I run revPBE calculations in GPAW for 7 crystals that contain germanium, and the table shows the resulting effective hole mass and minimum direct gap. I relaxed the crystal structures beforehand with rev-vdW-DF2, a different method from the one behind these values. The column with the mean atomic mass needs no calculation beyond the formula.

```
crystal            mean atomic mass (u)  hole mass (mₑ)  minimum direct gap (eV)
ScGe2SbSe5 (P3m1)                 78.54             0.7                    0.671
ScGe2SbS5 (P3m1)                  52.48             1.2                    0.847
Sc2Ge2S5 (P-3m1)                  43.94             0.5                    0.954
Ge2SeS (P2_1/m)                   64.07             0.5                    1.135
GeS (Pnma)                        52.34             0.5                    1.195
ZnGeO2 (Cmc2_1)                   42.50             0.7                    2.083
MgGeO2 (Cmc2_1)                   32.23             1.0                    2.422
```

ScGe2SbSe5 has the smallest minimum direct gap, 0.671 eV, and MgGeO2 the largest, 2.422 eV. I see a tendency for the minimum direct gap to be smaller in crystals whose mean atomic mass is higher. Ge2SeS and ScGe2SbS5 go against this: Ge2SeS has the higher mean atomic mass (64.07 u against 52.48 u), yet its minimum direct gap is larger, 1.135 eV against 0.847 eV. The crystals that contain scandium (3 of them) have a mean minimum direct gap of 0.824 eV, the others one of 1.709 eV.